**Point defects in crystals that contain tantalum: calculated outward shift of the neighbours and maximum shift of a host atom**

Table 1 gives calculated values of outward shift of the neighbours and maximum shift of a host atom for 18 point defects in crystals that contain tantalum. The calculations used PET-MAD-S 1.6 and were run in UPET.

```json
[
  {"crystal": "Ti2TaAl8Ru", "crystal structure": "Amm2", "defect": "Ta-on-Ti antisite (site 2 of 2), cell of 36 atoms", "mean outward shift of neighbours (Å)": 0.00, "max. shift of a host atom (Å)": 0.0},
  {"crystal": "Ba3TiTa2O9", "crystal structure": "P-3m1", "defect": "Ti-on-Ta antisite, cell of 45 atoms", "mean outward shift of neighbours (Å)": 0.02, "max. shift of a host atom (Å)": 0.0},
  {"crystal": "TaAl6Cu2Mo2", "crystal structure": "Cm", "defect": "Ta-on-Mo antisite (next to 8 Al, 3 Cu and 1 Mo), cell of 33 atoms", "mean outward shift of neighbours (Å)": 0.02, "max. shift of a host atom (Å)": 0.1},
  {"crystal": "TaAl2C2", "crystal structure": "P6_3/mmc", "defect": "C vacancy, cell of 39 atoms", "mean outward shift of neighbours (Å)": 0.00, "max. shift of a host atom (Å)": 0.1},
  {"crystal": "TaNbC2", "crystal structure": "P-6m2", "defect": "Nb vacancy, cell of 31 atoms", "mean outward shift of neighbours (Å)": 0.04, "max. shift of a host atom (Å)": 0.1},
  {"crystal": "Ta6InSn", "crystal structure": "Pm-3", "defect": "Sn vacancy, cell of 31 atoms", "mean outward shift of neighbours (Å)": -0.07, "max. shift of a host atom (Å)": 0.1},
  {"crystal": "TaW3", "crystal structure": "Fm-3m", "defect": "W vacancy (next to 4 Ta and 4 W), cell of 31 atoms", "mean outward shift of neighbours (Å)": -0.03, "max. shift of a host atom (Å)": 0.1},
  {"crystal": "TaW2MoN4", "crystal structure": "P3m1", "defect": "W-on-Mo antisite, cell of 32 atoms", "mean outward shift of neighbours (Å)": -0.02, "max. shift of a host atom (Å)": 0.1},
  {"crystal": "HfTa2C3", "crystal structure": "Immm", "defect": "C vacancy (site 1 of 2), cell of 29 atoms", "mean outward shift of neighbours (Å)": 0.07, "max. shift of a host atom (Å)": 0.1},
  {"crystal": "TaW2CN2", "crystal structure": "P3m1", "defect": "W vacancy (next to 6 N), cell of 23 atoms", "mean outward shift of neighbours (Å)": 0.10, "max. shift of a host atom (Å)": 0.1},
  {"crystal": "Ta5NbN6", "crystal structure": "P-6", "defect": "Ta vacancy (site 3 of 4), cell of 35 atoms", "mean outward shift of neighbours (Å)": 0.09, "max. shift of a host atom (Å)": 0.1},
  {"crystal": "Ta6In5", "crystal structure": "P6_3/mmc", "defect": "In vacancy (next to 9 Ta), cell of 43 atoms", "mean outward shift of neighbours (Å)": -0.05, "max. shift of a host atom (Å)": 0.1},
  {"crystal": "TaNb4N5", "crystal structure": "P-6m2", "defect": "Ta vacancy, cell of 39 atoms", "mean outward shift of neighbours (Å)": 0.10, "max. shift of a host atom (Å)": 0.1},
  {"crystal": "TaW2Si6", "crystal structure": "Fmmm", "defect": "Si-on-W antisite, cell of 27 atoms", "mean outward shift of neighbours (Å)": 0.04, "max. shift of a host atom (Å)": 0.2},
  {"crystal": "TaNbW2S8", "crystal structure": "–", "defect": "W vacancy, sheet, cell of 35 atoms", "mean outward shift of neighbours (Å)": 0.14, "max. shift of a host atom (Å)": 0.2},
  {"crystal": "TaNbN2", "crystal structure": "Pm", "defect": "Ta vacancy (site 3 of 3), cell of 23 atoms", "mean outward shift of neighbours (Å)": 0.12, "max. shift of a host atom (Å)": 0.2},
  {"crystal": "TiTaSi4", "crystal structure": "Amm2", "defect": "Si vacancy (site 2 of 4), cell of 29 atoms", "mean outward shift of neighbours (Å)": -0.04, "max. shift of a host atom (Å)": 0.2},
  {"crystal": "Ta2PdSe5", "crystal structure": "–", "defect": "Pd vacancy, sheet, cell of 31 atoms", "mean outward shift of neighbours (Å)": -0.22, "max. shift of a host atom (Å)": 0.4}
]
```

The table shows no clear relation between the maximum shift of a host atom and the outward shift of the neighbours. At 0.14 Å, the outward shift of the neighbours of the W vacancy in TaNbW2S8 is the largest in the set. At -0.22 Å, that of the Pd vacancy in Ta2PdSe5 is the smallest. The 5 crystals that contain niobium have a mean outward shift of the neighbours of 0.10 Å. The remaining crystals average -0.01 Å.